Crystals of space group P4/nmm that contain oxygen and their bulk modulus, elastic constant C13, elastic constant C44 and elastic constant C11

We ran MACE-MPA-0+D3(BJ) calculations in MACE on 7 crystals of space group P4/nmm that contain oxygen, and what you see in the table are the resulting bulk modulus, elastic constant C13, elastic constant C44 and elastic constant C11.

| crystal | bulk modulus (GPa) | C13 (GPa) | C44 (GPa) | C11 (GPa) |
|---|---|---|---|---|
| Na2InH4ClO4 | 29.1 | 26 | 17.5 | 36 |
| Na2GaH4ClO4 | 29.6 | 25 | 19.6 | 40 |
| Na2ScH4ClO4 | 29.0 | 27 | 17.8 | 31 |
| LuBiS2O | 66.2 | 36 | 7.3 | 138 |
| YIO | 30.5 | 11 | 6.3 | 124 |
| LaIO | 37.1 | 21 | 24.2 | 114 |
| YBiS2O | 76.0 | 40 | 17.7 | 153 |

Among these crystals, YBiS2O has the highest bulk modulus, 76.0 GPa, while Na2ScH4ClO4 has the lowest, 29.0 GPa. So elastic constant C11 and bulk modulus tend to rise together, and a higher elastic constant C11 generally means a higher bulk modulus.

If you compare YIO with LaIO, it goes against the trend. YIO has the higher elastic constant C11 (124 GPa against 114 GPa), and still its bulk modulus (30.5 GPa) is lower than that of LaIO (37.1 GPa). The 3 crystals that contain chlorine have a mean bulk modulus of 29.2 GPa, and the rest have one of 52.5 GPa.